**Calculated density of states near the Fermi level, substitution energy and distance to the site's neighbours of point defects in crystals that contain titanium**

In the following table I have gathered the density of states near the Fermi level, substitution energy and distance to the site's neighbours of 9 point defects in crystals that contain titanium, which were obtained from r2SCAN calculations carried out in the unnamed code.

| crystal | crystal structure | defect | DOS within 0.4 eV of the Fermi level (states/eV per atom) | substitution energy (eV) | mean distance to neighbours (Å) |
|---|---|---|---|---|---|
| Ti3Mn8Al | P3m1 | Hf-doped, cell of 36 atoms | 1.056 | 0.2 | 2.821 |
| Ti3In | P6_3/mmc | Pb-doped, cell of 24 atoms | 1.081 | 0.2 | 2.967 |
| Ti2GaN | P6_3/mmc | Sn-doped, cell of 32 atoms | 0.429 | 0.5 | 2.916 |
| Ti3AlC | Pm-3m | Cd-doped, cell of 35 atoms | 0.622 | 0.6 | 2.998 |
| Zr2HfTiSi4 | Pm | Na-doped, cell of 32 atoms | 0.363 | 3.3 | 2.756 |
| ZrTiSi2 | Pmc2_1 | Al-doped, cell of 32 atoms | 0.362 | 0.8 | 2.690 |
| TiSi2 | Fddd | Bi-doped, cell of 36 atoms | 0.373 | 6.3 | 2.932 |
| Ti5Ga4 | P6_3/mcm | Pb-doped, cell of 36 atoms | 0.925 | 0.7 | 2.932 |
| Ti2N | I4_1/amd | Zr-doped, cell of 30 atoms | 0.459 | 0.4 | 2.192 |

The substitution energy and the density of states near the Fermi level appear to be inversely linked, since a higher substitution energy generally comes with a lower density of states near the Fermi level in this set. One exception can be seen when comparing Bi-doped TiSi2 with Al-doped ZrTiSi2. Although Bi-doped TiSi2 has the higher substitution energy (6.3 eV against 0.8 eV), its density of states near the Fermi level of 0.373 states/eV per atom is higher than that of Al-doped ZrTiSi2, which is 0.362 states/eV per atom. The crystals Pb-doped Ti5Ga4 and Sn-doped Ti2GaN break the pattern as well, since Pb-doped Ti5Ga4 combines the higher substitution energy of the two (0.7 eV vs. 0.5 eV) with a higher density of states near the Fermi level (0.925 states/eV per atom vs. 0.429 states/eV per atom). At 1.081 states/eV per atom, the density of states near the Fermi level of Pb-doped Ti3In is the highest in the table, whereas Al-doped ZrTiSi2 has the lowest density of states near the Fermi level, with 0.362 states/eV per atom. The mean density of states near the Fermi level of the other crystals is 0.762 states/eV per atom, while the 3 that contain silicon reach a mean of 0.366 states/eV per atom. Here the defects are neutral, with energies calculated for the exchange of atoms with the pure elements.